The following values of lattice parameter a, formation energy and Young's modulus were obtained from MACE-MPA-0 calculations in MACE for 9 crystals of space group Pmmm that contain platinum.

```
crystal       a (Å)  formation energy (eV/atom)  Young's modulus (GPa)
MnPd2Pt2Ru3  3.8733                     −0.0087                    295
MnFe4Pd2Pt   3.8158                     −0.0364                    181
Ni3Pd2Pt3    3.8554                     −0.0409                    193
Fe2Co3Pt3    3.6996                     −0.1477                    251
MnCoPt2      2.7936                     −0.2416                    231
MnFePt2      2.8233                     −0.2933                    190
Mn2Ni3Pt3    3.7237                     −0.2938                    247
Zn2NiPt      2.8083                     −0.4019                    155
NbAlCoPt     3.6532                     −0.4577                    185
```

Among these crystals, the formation energy of MnPd2Pt2Ru3 is the highest, at −0.0087 eV/atom. That of NbAlCoPt is the lowest, at −0.4577 eV/atom. The table shows a tendency for the lattice parameter a to be larger in crystals whose formation energy is higher. One exception concerns MnCoPt2 and NbAlCoPt. The formation energy is higher for MnCoPt2 (−0.2416 eV/atom) than for NbAlCoPt (−0.4577 eV/atom), while the lattice parameter a of MnCoPt2, at 2.7936 Å, is smaller than that of NbAlCoPt, at 3.6532 Å. Although the formation energy of MnFePt2 (−0.2933 eV/atom) is close to that of Mn2Ni3Pt3 (−0.2938 eV/atom), their lattice parameter a differs clearly: 2.8233 Å against 3.7237 Å. For the 3 crystals that contain palladium, the formation energy averages −0.0287 eV/atom. The other crystals average −0.3060 eV/atom.